We calculated the density and volume per atom of 13 crystals of two elements with PBE, running VASP, and the values are set out in the table below. The mean atomic mass listed in the table followed from the formula alone, not from the calculations.

```
crystal  structure  density (g/cm³)  volume per atom (Å³)  mean atomic mass (u)
Co2W         P-62m             13.5                 12.38                   101
CsRe2     fluorite             13.2                 21.11                   168
Co2W         P-3m1             12.9                 12.90                   101
BeBi3     P6_3/mmc              8.7                 30.24                   159
WF2         rutile              8.6                 14.29                    74
Pr4Hg        Im-3m              6.5                 38.77                   153
InH           Pmmn              5.7                 16.88                    58
SbBr2        Pn-3m              3.5                 44.77                    94
AlP5         P-6m2              3.4                 14.77                    30
SiP2        I4/mcm              3.3                 15.05                    30
NaS7         Fm-3m              3.1                 16.54                    31
CaB          P-3m1              2.2                 18.84                    25
Mg3O        I4/mmm              2.2                 16.79                    22
```

The volume per atom ranged from 12.38 Å³ for Co2W (P-62m) to 44.77 Å³ for SbBr2. Between the volume per atom and the mean atomic mass, no clear relation could be made out for these crystals. Splitting the table into the 3 crystals that contain tungsten and the rest gave mean values of the volume per atom of 13.19 Å³ and 23.38 Å³, respectively.